The bulk modulus and minimum optical phonon frequency given here for 9 crystals of space group Amm2 are results of PBEsol calculations carried out with VASP 6.6.1.

| crystal | bulk modulus (GPa) | min. optical phonon at Γ (cm⁻¹) |
|---|---|---|
| Nb3CN2 | 291 | 177 |
| Ta2Co5Ir | 287 | 100 |
| Zr2NiPt | 167 | 117 |
| Sr2HfTiO6 | 152 | 73 |
| AlAgTe2 | 47 | 17 |
| Ca2ZnAg | 37 | 89 |
| CsRbCu2O4 | 35 | 60 |
| K2PtI3Br | 10 | 32 |
| Cs2PdBr3Cl | 10 | 51 |

The minimum optical phonon frequency ranges from 17 cm⁻¹ for AlAgTe2 to 177 cm⁻¹ for Nb3CN2. Crystals with a higher minimum optical phonon frequency tend to have a higher bulk modulus as well. CsRbCu2O4 does not follow this tendency. Compared with AlAgTe2, it has the higher minimum optical phonon frequency (60 cm⁻¹ against 17 cm⁻¹), but the lower bulk modulus (35 GPa against 47 GPa).